**Crystals of space group C2: band gaps**

The table below lists the band gaps of 8 crystals of space group C2, calculated with PBE+U in SIESTA 5.4.2. The crystal structures used in these calculations had previously been relaxed with PBE. Whereas the other quantities were calculated, the mean atomic mass is fixed by the chemical formula.

| crystal | mean atomic mass (u) | band gap (eV) |
|---|---|---|
| TiSi2O6 | 22.23 | 4.364 |
| TiSiO4 | 23.32 | 4.089 |
| Si2GeO6 | 24.98 | 4.564 |
| SiGeO4 | 27.45 | 4.282 |
| Si2SnO6 | 30.10 | 3.238 |
| ZrSiO4 | 30.55 | 5.136 |
| TiGe2O6 | 32.12 | 3.958 |
| HfSiO4 | 45.10 | 5.069 |

Of the crystals in the table, ZrSiO4 has the largest band gap (5.136 eV) and Si2SnO6 the smallest (3.238 eV). For the crystals considered here, the band gap and the mean atomic mass vary largely independently of each other. With values of 5.136 eV and 5.069 eV, ZrSiO4 and HfSiO4 are nearly alike in band gap, whereas their mean atomic mass of 30.55 u and 45.10 u sets them clearly apart.